## On the band gap on the k-point mesh, formation energy and maximum atomic spin moment of crystals of space group R3 that contain oxygen

Collected below are the band gap on the k-point mesh, formation energy and maximum atomic spin moment of 10 crystals of space group R3 that contain oxygen, obtained from PBE+U calculations carried out with VASP 6.6.1. Zero stands for any gap under 0.1 eV. Unlike the other columns, the mean atomic mass requires no calculation, since it is fixed by the formula.

| crystal | gap on the k-point mesh (eV) | formation energy (eV/atom) | mean atomic mass (u) | max. spin moment of an atom (μB) |
|---|---|---|---|---|
| Mn3PO4F3 | 3.3 | −2.58 | 28.80 | 4.6 |
| Mn3AsO4F3 | 2.5 | −2.25 | 32.79 | 4.6 |
| Mn3SbO4F3 | 2.3 | −2.25 | 37.05 | 4.6 |
| MnFe2AsO6 | 1.3 | −1.73 | 33.75 | 4.6 |
| Mn2AlReO6 | 0.0 | −2.27 | 41.91 | 4.6 |
| FeNi2ReO6 | 0.0 | −1.55 | 45.54 | 4.2 |
| ScCo2BiO6 | 0.6 | −1.95 | 46.78 | 3.0 |
| CrAl3O6 | 4.0 | −3.15 | 22.89 | 2.9 |
| TiVNi2O6 | 1.4 | −2.28 | 31.22 | 1.8 |
| Li4VAg3O6 | 0.8 | −1.52 | 35.59 | 0.0 |

Broadly speaking, band gap on the k-point mesh and mean atomic mass move in opposite directions: the crystals whose band gap on the k-point mesh is larger mostly show a lower mean atomic mass. Counter to this trend, the band gap on the k-point mesh of Mn3SbO4F3 (2.3 eV) is larger than that of MnFe2AsO6 (1.3 eV), and yet the mean atomic mass of Mn3SbO4F3 (37.05 u) is higher than that of MnFe2AsO6 (33.75 u). The series Mn3PO4F3 3.3 eV, Mn3AsO4F3 2.5 eV, Mn3SbO4F3 2.3 eV descends one group of the periodic table, and the band gap on the k-point mesh decreases steadily along it. Of the crystals listed, 3 contain fluorine. Their mean band gap on the k-point mesh is 2.7 eV, against 1.2 eV for the remainder.